## Crystals of space group P1 that contain nitrogen, with Young's modulus and lattice parameter b

Here are 8 crystals of space group P1 that contain nitrogen. The Young's modulus and lattice parameter b in each row come from SevenNet-l3i5+D3(BJ) calculations run in SevenNet.

```
crystal	Young's modulus (GPa)	b (Å)
Si11GeN16	313	7.7881
Mg4Si3GeN8	245	5.3259
Mg4SiGe3N8	218	5.4497
ZrSi4GeN8	212	5.7835
Ta6NbSbN8O8	169	7.7785
HfTiSi2N4O2	148	5.3766
ZrHfSi2N4O2	138	5.4856
HfSi2PbN4O2	121	5.4772
```

The lattice parameter b ranges from 5.3259 Å for Mg4Si3GeN8 up to 7.7881 Å for Si11GeN16. No clear link between the Young's modulus and the lattice parameter b shows up in these rows. If we group by whether the crystals contain hafnium, the 3 that do average 5.4465 Å in lattice parameter b, and the others 6.4251 Å.

These results say nothing about whether every crystal here can actually be made. Some exist only on paper.